For 10 bromine-doped crystals I computed density of states near the Fermi level and substitution energy at the PBEsol level in Quantum ESPRESSO. The table gives the values.

```
crystal   crystal structure                                                                defect  DOS within 0.4 eV of the Fermi level (states/eV per atom)  substitution energy (eV)
InMo6Se8                R-3                                            Br-doped, cell of 30 atoms                                                       0.49                    −0.221
TlMo6Se8                R-3                                            Br-doped, cell of 30 atoms                                                       0.48                    −0.253
PdTe2             CdI2 type  Br-doped, +0.8% biaxial strain in the (0001) plane, cell of 27 atoms                                                       0.46                     0.053
PdPtTe4               P-3m1                                            Br-doped, cell of 24 atoms                                                       0.46                     0.395
PtTe                   R-3m    Br-doped, +1% biaxial strain in the (0001) plane, cell of 28 atoms                                                       0.45                     0.342
GeSb2Te4               R-3m                                            Br-doped, cell of 28 atoms                                                       0.45                    −0.293
TiWCS                 P-6m2                                            Br-doped, cell of 32 atoms                                                       0.44                     1.839
ZrWCS                 P-6m2                                            Br-doped, cell of 32 atoms                                                       0.43                     2.084
PdSbSe                P2_13                                            Br-doped, cell of 24 atoms                                                       0.38                     0.283
CdO               rock salt                                            Br-doped, cell of 32 atoms                                                       0.04                     2.485
```

The highest density of states near the Fermi level in the table belongs to Br-doped InMo6Se8 (0.49 states/eV per atom), the lowest to Br-doped CdO (0.04 states/eV per atom). Sorting by density of states near the Fermi level shows a tendency: the crystals with a higher density of states near the Fermi level mostly have a lower substitution energy. An exception is Br-doped InMo6Se8: its density of states near the Fermi level (0.49 states/eV per atom) is higher than that of Br-doped GeSb2Te4 (0.45 states/eV per atom), yet its substitution energy (−0.221 eV) is higher than that of Br-doped GeSb2Te4 (−0.293 eV). I treat the defects as neutral and give their energies for exchange of atoms with the pure elements.